The table gives transverse speed of sound, minimum optical phonon frequency and mean nearest-neighbour distance for 15 crystals that contain phosphorus, calculated with GFN1-xTB in tblite.

```
crystal,structure,transverse speed of sound (km/s),min. optical phonon at Γ (cm⁻¹),mean nearest-neighbour distance (Å)
In3AsP2,P6_3mc,2.1,23,2.59
In4AsP3,I-42m,2.2,44,2.59
AlIn4AsP4,Imm2,2.3,26,2.52
AlGa2BiP4,Pm,2.6,54,2.44
Al2GaIn3P6,P3m1,2.8,34,2.47
Al3Ga2As3P2,R3m,2.9,39,2.41
Al3GaIn2P6,P3m1,3.1,35,2.43
Al3As2P,Imm2,3.1,68,2.38
Al5GaAs3P3,P3m1,3.1,39,2.40
Al4As2PN,I-4,3.2,83,2.16
Al3BAs2P2,Pm,3.3,45,2.23
Al5GaP6,P31m,3.9,88,2.40
Al6P5N,C222,4.0,109,2.27
AlB3P2N2,Cm,5.6,193,1.76
B5P4N,R3m,6.6,141,1.86
```

Where the transverse speed of sound is higher, the mean nearest-neighbour distance is mostly smaller. An exception is Al5GaP6. Its transverse speed of sound, 3.9 km/s, is higher than that of Al4As2PN, 3.2 km/s, but its mean nearest-neighbour distance, 2.40 Å, is larger than the 2.16 Å of Al4As2PN. Split by whether they contain boron, the crystals give mean transverse speeds of sound of 5.2 km/s for the 3 that do and 2.9 km/s for the others.